# Computed density of states near the Fermi level and mean nearest-neighbour distance of crystals that contain arsenic

For 14 crystals that contain arsenic, the density of states near the Fermi level and mean nearest-neighbour distance given here were obtained from calculations with PBE, performed in VASP 6.6.1.

```
crystal,DOS within 0.2 eV of the Fermi level (states/eV per atom),mean nearest-neighbour distance (Å)
CaCo2As2 (I4/mmm),0.55,2.50
AlAs (NiAs type),0.20,2.65
Ga2InAs2N (P3m1),0.14,2.29
TiSnAs2Te2 (Imm2),0.60,2.82
SrCr2As2 (I4/mmm),0.69,2.65
VMoAs2 (P-6m2),1.02,2.54
W2As3 (C2/m),0.38,2.54
CoPtAsI (P3m1),0.66,2.53
Mn2SbAs (P-6m2),0.58,2.60
Hg3As2 (Pn-3m),0.51,2.85
TaNbAsP (Cm),0.16,2.56
BaMn2As2 (I4/mmm),0.72,2.61
TlPt5As (P4/mmm),0.20,2.64
Cu4SbAs (P4mm),0.34,2.55
```

The density of states near the Fermi level does not follow the mean nearest-neighbour distance in any recognizable way across the crystals listed. The highest density of states near the Fermi level in the table belongs to VMoAs2, with 1.02 states/eV per atom. The lowest density of states near the Fermi level is that of Ga2InAs2N, with 0.14 states/eV per atom. Although the mean nearest-neighbour distance of VMoAs2 (2.54 Å) is close to that of CoPtAsI (2.53 Å), the two crystals differ markedly in density of states near the Fermi level: 1.02 states/eV per atom against 0.66 states/eV per atom.